We report the net spin moments per atom of 10 crystals of space group Pmm2. The values were obtained from LAK calculations in VASP. Before these calculations, the structures were relaxed with PBE, which is a different method. The column for mean atomic mass is derived from the formula, not from the calculations.

```
crystal	mean atomic mass (u)	net moment per atom (μB)
CoRu11	97.56	0.15
KTiSeO	45.48	0.25
KTiSO	33.76	0.25
KTiTeO	57.64	0.26
CoAg2Au	117.91	0.47
ZrCo6Mo	67.60	0.95
Mn2Ni6Pd3Pt	81.36	1.15
Fe2Ni3Pd2Ru	75.21	1.38
FeCoPd2	81.90	1.40
FeCoNi2	58.04	1.54
```

The net spin moment per atom is largest for FeCoNi2 and smallest for CoRu11. In this table, the net spin moment per atom and the mean atomic mass show no clear relation. Separating the 3 crystals that contain iron from the rest gives mean net spin moment per atom values of 1.44 μB and 0.50 μB, respectively.